### Table of band gaps for crystals that contain silicon

Below are the band gaps of 15 crystals that contain silicon. These were computed, not measured. We used r2SCAN+rVV10 as run in VASP. A prior relaxation with PBE supplied the crystal structures. Unlike the other columns, the mean atomic mass was not computed. It was derived from the formula.

| crystal | structure | mean atomic mass (u) | band gap (eV) |
|---|---|---|---|
| SiO2 | P4_12_12 | 20 | 6.00 |
| Si2GeN4 | Pm | 26 | 4.02 |
| SiGeO4 | C222_1 | 27 | 4.85 |
| SiGeO4 | P6_3 | 27 | 4.63 |
| Si13Ge3 | Pm | 36 | 0.74 |
| Zn2SiSnO6 | R3 | 37 | 2.72 |
| Hf2SiGeO8 | Cmm2 | 49 | 3.17 |
| SiSn3S8 | C2 | 53 | 1.98 |
| Co2Pd2Si3Ge | Pm | 61 | 0.00 |
| IrRuSi4 | R-3m | 68 | 0.00 |
| VW3Si8 | Immm | 69 | 0.00 |
| HfSi2 | Fddd | 78 | 0.00 |
| TaNbSi2 | Amm2 | 83 | 0.00 |
| Pt4Si3Sn3 | P-6m2 | 122 | 0.00 |
| Pt2SiGe | Pmm2 | 123 | 0.00 |

We saw a tendency in the table. Where the mean atomic mass was higher, the band gap was mostly smaller. An exception appeared with Hf2SiGeO8. Its mean atomic mass of 49 u exceeded the 36 u of Si13Ge3. Its band gap of 3.17 eV was nonetheless larger than that of Si13Ge3, which was 0.74 eV. The 5 crystals that contain oxygen had a mean band gap of 4.27 eV. The others averaged 0.67 eV.